The following table gives calculated values for the ionisation energy, band gap and electron affinity of 12 films with (11-20) faces. The calculations were carried out in VASP with r2SCAN+D3(BJ). It should be mentioned that the crystal structures were taken from an earlier relaxation with r2SCAN.

```
crystal,crystal structure,film,ionisation energy (eV),band gap (eV),electron affinity (eV)
BaSrO2(11-20),P-6m2,9.1 Å,2.180,1.3,0.871
Ca2PI(11-20),R-3m,17.2 Å,3.950,1.7,2.236
CsSbF6(11-20),R-3,3.8 Å,9.809,6.5,3.309
Zn2TeSe(11-20),P3m1,6.3 Å,5.892,2.6,3.321
Mg3HgSe2S2(11-20),P3m1,6.2 Å,6.124,2.5,3.658
Ga2InSbAs2(11-20),P3m1,4.3 Å,5.337,1.7,3.665
MgHgSe2(11-20),R3m,4.3 Å,6.125,2.3,3.810
ZnCdHgTe3(11-20),P3m1,9.0 Å,5.399,1.5,3.871
In2SbAs(11-20),R3m,8.9 Å,4.956,1.0,3.952
AlGaSbAs(11-20),R3m,8.3 Å,5.146,1.1,4.019
MgGeN2(11-20),R3m,8.0 Å,5.121,1.0,4.073
Hg2TeS(11-20),R3m,8.8 Å,5.393,1.0,4.398
```

The ionisation energy ranges from 2.180 eV for BaSrO2(11-20) to 9.809 eV for CsSbF6(11-20). There is a general tendency for the ionisation energy to be higher where the band gap is larger. The tendency does not hold for every pair. Compare Ca2PI(11-20) and Hg2TeS(11-20): Ca2PI(11-20) has the larger band gap (1.7 eV against 1.0 eV), while its ionisation energy is lower (3.950 eV against 5.393 eV).